Arsenic-doped crystals: calculated change in volume per atom and substitution energy

For 15 arsenic-doped crystals, change in volume per atom and substitution energy were computed using SevenNet-0 in SevenNet 0.13.0, and the results are collected below.

| crystal | crystal structure | defect | change in volume (%) | substitution energy (eV) |
|---|---|---|---|---|
| AlGaIn5N7 | R3m | As-doped, cell of 42 atoms | 3.194 | 1.7 |
| Si2N2O | Cmc2_1 | As-doped, cell of 30 atoms | 2.917 | 7.2 |
| NbPO5 | P4/nmm | As-doped, cell of 28 atoms | 1.952 | 4.1 |
| Zn2CdS3 | I-4m2 | As-doped, cell of 30 atoms | 1.062 | 1.8 |
| PdSi | P2_13 | As-doped, cell of 32 atoms | 1.027 | 0.5 |
| MgZn2HgS4 | P3m1 | As-doped, cell of 32 atoms | 0.973 | 1.1 |
| CdAg2SnSe2S2 | Fmm2 | As-doped, cell of 32 atoms | 0.695 | 0.9 |
| HfTiW2Si4 | Pm | As-doped, cell of 32 atoms | 0.657 | 0.2 |
| Si2Ge | Cm | As-doped, cell of 24 atoms | 0.459 | −0.1 |
| PbS | rock salt | As-doped, cell of 32 atoms | 0.258 | 1.2 |
| MoSiGe | I4mm | As-doped, cell of 27 atoms | 0.001 | 0.2 |
| Mo3Sb7 | Im-3m | As-doped, cell of 40 atoms | −0.429 | −0.3 |
| Si3Sn | P-4m2 | As-doped, cell of 32 atoms | −1.209 | −0.5 |
| HgZnTe2 | P3m1 | As-doped, cell of 36 atoms | −1.439 | 0.7 |
| Y2Al3SiSn | Cm | As-doped, cell of 28 atoms | −1.615 | −0.9 |

In general, substitution energy and change in volume per atom go up together here, with a few departures. Compare As-doped PbS with As-doped PdSi. The substitution energy of As-doped PbS is 1.2 eV, that of As-doped PdSi 0.5 eV, and yet the change in volume per atom of As-doped PbS (0.258 %) is smaller than that of As-doped PdSi (1.027 %). The substitution energy ranges from −0.9 eV for As-doped Y2Al3SiSn to 7.2 eV for As-doped Si2N2O.

Energies below refer to neutral defects and to atoms exchanged with the pure elements.